In this exercise we examine 14 crystals of space group Pm-3m. The table reports their volume per atom and density, each calculated with BLYP as implemented in the unnamed code.

```
crystal  volume per atom (Å³)  density (g/cm³)
B                        6.92              2.6
Be                      10.51              1.4
Mn                      12.40              7.4
Co                      12.49              7.8
Cr                      13.27              6.5
Cu                      14.81              7.1
V                       15.19              5.6
Ru                      16.66             10.1
Re                      17.93             17.2
Se                      24.61              5.3
Zr                      26.00              5.8
Sb                      32.44              6.2
Na                      41.53              0.9
K                       89.13              0.7
```

In this table, the density and the volume per atom show no clear relation to each other. We recall that density equals the mean atomic mass over the volume per atom. If the mass is given in u and the volume in Å³, the factor 1.6605 converts the result to g/cm³. The volume per atom is largest for K, which reaches 89.13 Å³, and smallest for B, which has 6.92 Å³.